For 9 crystals of space group R-3m that contain nitrogen, elastic constant C44 and density were calculated with MACE-MPA-0, using MACE 0.3.16. The results are collected below. The calculations say nothing about whether all of these crystals can be prepared. A number of them are purely hypothetical so far.

```
crystal     C44 (GPa)  density (g/cm³)
ZrTaNb2N4       137.9            9.412
Sc5In2N7         96.1            5.492
Na3LiNb4N8       36.4            4.827
Sc5Al2N7        136.5            4.199
TaNb2VN4         99.6            9.394
Y2AlGa2N5        73.1            6.050
Sc5Ga2N7        105.2            5.011
Sc3In2N5         88.3            5.989
Sc2Hf2InN5       22.0            7.757
```

The highest density belongs to ZrTaNb2N4 with 9.412 g/cm³, the lowest density to Sc5Al2N7 with 4.199 g/cm³. Compared crystal by crystal, elastic constant C44 and density follow no recognizable pattern.